# Results on elastic constant C33, transverse speed of sound, linear thermal expansion coefficient at 300 K and elastic constant C12 for crystals of space group R3m that contain phosphorus

Below are the elastic constant C33, transverse speed of sound, linear thermal expansion coefficient at 300 K and elastic constant C12 of 13 crystals of space group R3m that contain phosphorus. All values come from PET-OMAD-S calculations run in UPET.

```
crystal	C33 (GPa)	transverse speed of sound (km/s)	linear thermal expansion at 300 K (×10⁻⁶/K)	C12 (GPa)
AlBPN	386.2	5.80	3.52	86.43
GaBP2	254.4	4.14	4.83	60.55
Ga2PN	240.5	3.37	6.64	64.14
AlGa3P4	157.2	3.46	4.46	49.82
Al4AsP3	150.6	3.89	3.42	52.27
Al3InP4	148.2	3.50	3.42	52.82
Al3GaAs3P	136.4	3.13	4.31	43.99
Ga4SbAs2P	128.1	2.61	6.31	36.89
In4AsP3	116.3	2.45	4.55	42.24
GaIn3As3P	112.5	2.27	6.00	38.92
In2AsP	109.6	2.31	5.48	40.74
In4SbAs2P	97.2	2.08	5.13	35.32
K4ZnAsP	40.8	1.80	30.07	10.50
```

As a rule, a larger linear thermal expansion coefficient at 300 K goes along with a lower transverse speed of sound in this table. Against this trend, Ga2PN has a larger linear thermal expansion coefficient at 300 K than In4SbAs2P (6.64 ×10⁻⁶/K and 5.13 ×10⁻⁶/K), but its transverse speed of sound of 3.37 km/s is higher than the 2.08 km/s of In4SbAs2P. GaBP2 and Al3GaAs3P also go against the tendency. Although the linear thermal expansion coefficient at 300 K of GaBP2 is larger (4.83 ×10⁻⁶/K against 4.31 ×10⁻⁶/K), its transverse speed of sound of 4.14 km/s is higher than the 3.13 km/s found for Al3GaAs3P.